**Computed minimum optical phonon frequency, volume per atom, maximum zone-centre phonon frequency without LO shift and density for a set of crystals that contain indium**

All entries in the table below, the minimum optical phonon frequency, volume per atom, maximum zone-centre phonon frequency without LO shift and density of 6 crystals that contain indium, are results of calculations with PBE+D3(BJ) performed in VASP 6.6.1.

<table>
<tr><th>crystal</th><th>min. optical phonon at Γ (cm⁻¹)</th><th>volume per atom (Å³)</th><th>max. phonon at Γ, no LO shift (cm⁻¹)</th><th>density (g/cm³)</th></tr>
<tr><td>GaInN2 (P-4m2)</td><td>143.44</td><td>13.5</td><td>606</td><td>6.524</td></tr>
<tr><td>GaInP2 (P-4m2)</td><td>76.81</td><td>22.8</td><td>339</td><td>4.495</td></tr>
<tr><td>In2SbAs (P4mm)</td><td>44.31</td><td>25.6</td><td>160</td><td>6.919</td></tr>
<tr><td>MgIn2Se4 (spinel)</td><td>36.88</td><td>25.8</td><td>265</td><td>5.239</td></tr>
<tr><td>Ga2In2TeSe3 (P3m1)</td><td>19.27</td><td>28.4</td><td>257</td><td>5.359</td></tr>
<tr><td>InAgH4O4 (P2/m)</td><td>-195.62</td><td>10.2</td><td>3708</td><td>4.742</td></tr>
</table>

- Crystals with a larger volume per atom mostly show a lower maximum zone-centre phonon frequency without LO shift, even if a few do not follow this pattern.
- One exception is MgIn2Se4: its volume per atom of 25.8 Å³ is larger than that of In2SbAs (25.6 Å³), but its maximum zone-centre phonon frequency without LO shift, 265 cm⁻¹, is higher than the 160 cm⁻¹ of In2SbAs.
- The volume per atom spans a range from 10.2 Å³ for InAgH4O4 to 28.4 Å³ for Ga2In2TeSe3.

One point about the table is easily missed by newcomers: a negative frequency denotes an imaginary one, and an imaginary frequency means the structure cannot be stable in this form.